# Comparison of films with (110) faces that contain silicon by mean nearest-neighbour distance and surface energy

The table below lists the mean nearest-neighbour distance and surface energy of 9 films with (110) faces that contain silicon. All values were calculated with PET-OMat-S+D3(BJ) in UPET 0.3.1.

| crystal | crystal structure | film | mean nearest-neighbour distance (Å) | surface energy (J/m²) |
|---|---|---|---|---|
| CdSiBi2(110) | I-42d | 11.5 Å | 2.74 | 0.430 |
| ZrPtSi(110) | half-Heusler | 6.4 Å | 2.53 | 2.363 |
| ZnSiAs2(110) | I-42d | 7.9 Å | 2.36 | 0.881 |
| HfSi2C3(110) | Cmc2_1 | 9.9 Å | 1.89 | 2.420 |
| MgSiN2(110) | I-42d | 6.5 Å | 1.78 | 2.510 |
| SiO2(110) | rutile | 14.8 Å | 1.74 | 1.589 |
| HfSiO4(110) | I4_1/amd | 7.0 Å | 1.73 | 1.566 |
| Sc2Si2O7(110) | C2/m | 10.2 Å | 1.72 | 1.095 |
| Si2N2O(110) | Cmc2_1 | 18.9 Å | 1.66 | 2.127 |

Of all entries, MgSiN2(110) has the highest surface energy (2.510 J/m²) and CdSiBi2(110) has the lowest surface energy (0.430 J/m²). Knowing the mean nearest-neighbour distance of a crystal here tells you little about its surface energy, because the two do not track each other in any clear way.